For 7 films with (010) faces, the minimum direct gap, ionisation energy and electron affinity come from calculations with BLYP in SIESTA. The table collects them. All structures come from an earlier relaxation with r2SCAN.

| crystal | crystal structure | film | minimum direct gap (eV) | ionisation energy (eV) | electron affinity (eV) |
|---|---|---|---|---|---|
| TaInO4(010) | P2/c | 11.6 Å | 3.2 | 6.702 | 3.577 |
| Ta2O5(010) | Cmmm | 6.5 Å | 2.9 | 5.126 | 3.280 |
| TiO2(010) | Pbca | 13.8 Å | 2.3 | 7.453 | 5.156 |
| BiSI(010) | Pnma | 8.4 Å | 2.0 | 5.540 | 3.541 |
| NaNO2(010) | Imm2 | 13.5 Å | 2.0 | 5.895 | 3.974 |
| In2O3(010) | Pbcn | 5.5 Å | 0.7 | 5.954 | 5.290 |
| Au2O3(010) | Fdd2 | 6.4 Å | 0.2 | 6.342 | 6.154 |

The electron affinity and the minimum direct gap tend to move in opposite directions. A larger electron affinity usually comes with a smaller minimum direct gap. TiO2(010) and BiSI(010) break the tendency. With 5.156 eV, TiO2(010) has a larger electron affinity than BiSI(010), which has 3.541 eV. Yet the minimum direct gap of TiO2(010), 2.3 eV, is larger than that of BiSI(010), 2.0 eV. The electron affinity ranges from 3.280 eV for Ta2O5(010) to 6.154 eV for Au2O3(010).